Crystals of the CsCl type: lattice parameter a and density

Calculations with PBEsol in VASP were carried out for 7 crystals of the CsCl type. The table gives the resulting lattice parameter a and density. Unlike the other columns, the mean atomic mass is not obtained from the calculations but from the composition.

<table>
<tr><th>crystal</th><th>mean atomic mass (u)</th><th>a (Å)</th><th>density (g/cm³)</th></tr>
<tr><td>YTl</td><td>147</td><td>3.74</td><td>9.3</td></tr>
<tr><td>CdTe</td><td>120</td><td>3.71</td><td>7.8</td></tr>
<tr><td>LiAu</td><td>102</td><td>3.06</td><td>11.9</td></tr>
<tr><td>LiTc</td><td>52</td><td>2.88</td><td>7.2</td></tr>
<tr><td>AlCo</td><td>43</td><td>2.82</td><td>6.3</td></tr>
<tr><td>BAs</td><td>43</td><td>2.90</td><td>5.8</td></tr>
<tr><td>AlN</td><td>20</td><td>2.59</td><td>3.9</td></tr>
</table>

LiAu shows the highest density, 11.9 g/cm³, whereas AlN shows the lowest, 3.9 g/cm³. On the whole, the density is higher where the mean atomic mass is higher, though the tendency is not strict. Comparing YTl with LiAu gives a counterexample. The mean atomic mass is higher for YTl (147 u against 102 u), while the density is lower (9.3 g/cm³ against 11.9 g/cm³). Density follows from the mean atomic mass and the volume per atom. For YTl the larger volume per atom, 26.1 Å³ against 14.3 Å³ for LiAu, more than compensates for its heavier atoms, so YTl is the less dense.